**Computed Poisson's ratio, mean nearest-neighbour distance and elastic constant C44 across crystals of space group P6/mmm**

The table below lists the Poisson's ratio, mean nearest-neighbour distance and elastic constant C44 of 12 crystals of space group P6/mmm, all calculated with PBEsol in VASP.

| crystal | Poisson's ratio | mean nearest-neighbour distance (Å) | C44 (GPa) |
|---|---|---|---|
| LiCu2 | 0.381 | 2.4167 | 4.07 |
| SrGa2Au3 | 0.354 | 2.7658 | 34.11 |
| TaAl2 | 0.338 | 2.6427 | 88.86 |
| SrCu5 | 0.329 | 2.5704 | 44.55 |
| SrPd5 | 0.312 | 2.7420 | 60.32 |
| RhPb | 0.302 | 2.7706 | 52.01 |
| TaCu2 | 0.301 | 2.4905 | 56.65 |
| YRu3B2 | 0.295 | 2.3100 | 127.50 |
| HfAl3B8 | 0.258 | 1.9525 | 71.72 |
| LuCo3B2 | 0.255 | 2.1820 | 151.65 |
| LiZnC12 | 0.202 | 1.6479 | 0.89 |
| ScB2 | 0.122 | 2.0412 | 194.44 |

RhPb has the largest mean nearest-neighbour distance in the table at 2.7706 Å, while LiZnC12 has the smallest at 1.6479 Å. On the whole, a larger mean nearest-neighbour distance goes along with a higher Poisson's ratio in this set. The trend breaks for RhPb relative to LiCu2, where a larger mean nearest-neighbour distance (2.7706 Å rather than 2.4167 Å) comes with a Poisson's ratio that is lower, namely 0.302 rather than 0.381.